### Calculated defect formation energy and gap between filled and empty levels of point defects in crystals that contain sulfur

The table holds defect formation energy and gap between filled and empty levels for 16 point defects in crystals that contain sulfur. The values come from PBEsol calculations run in GPAW.

```
crystal	crystal structure	defect	defect formation energy (eV)	gap between filled and empty levels (eV)
VCu3S4	I-42m	Cu vacancy (site 1 of 2), cell of 31 atoms	0.965	0.00
Sn2TeS3	R-3m	H interstitial, cell of 25 atoms	0.123	0.00
ReTeS	F-43m	S vacancy, cell of 23 atoms	3.915	0.00
TiP2S6	Fdd2	Ti interstitial, cell of 37 atoms	-0.648	0.00
Cd4TeSeS2	R3m	Cd vacancy (next to 1 S and 3 Se), cell of 31 atoms	2.957	0.00
In2CS	R3m	C vacancy, cell of 27 atoms	-0.767	0.00
CdHgTeS	P3m1	Cd-on-Te antisite, +0.8% biaxial strain in the (0001) plane, cell of 36 atoms	2.074	0.02
MgAg2SiS4	I-4	Si-on-S antisite, cell of 32 atoms	3.567	0.03
Zn5Te3S2	R3m	Zn-on-Te antisite (site 3 of 3), cell of 30 atoms	3.128	0.36
Cd3HgS4	P3m1	Hg-on-Cd antisite (site 3 of 3), cell of 32 atoms	0.851	0.46
CdS	wurtzite	Cd interstitial, cell of 37 atoms	3.392	0.51
FeRuS4	P2/m	Fe-on-Ru antisite, +1.5% biaxial strain in the (010) plane, cell of 24 atoms	-0.013	0.66
SeS	C2	Se-on-S antisite (site 2 of 2), cell of 24 atoms	-0.141	0.93
Mg3Zn3CdHg5S12	P31m	S vacancy (site 4 of 6), cell of 23 atoms	1.695	1.22
PtSeS	–	Pt-on-S antisite, sheet, cell of 36 atoms	2.268	1.39
LiGaS2	Pna2_1	S vacancy (site 2 of 2), cell of 31 atoms	2.679	2.37
```

Of all entries, the S vacancy in ReTeS has the highest defect formation energy, at 3.915 eV, and the C vacancy in In2CS the lowest, at -0.767 eV. Gap between filled and empty levels does not follow defect formation energy in any clear way across these crystals.

All defects here are neutral. Energies are given for atom exchange with the pure elements.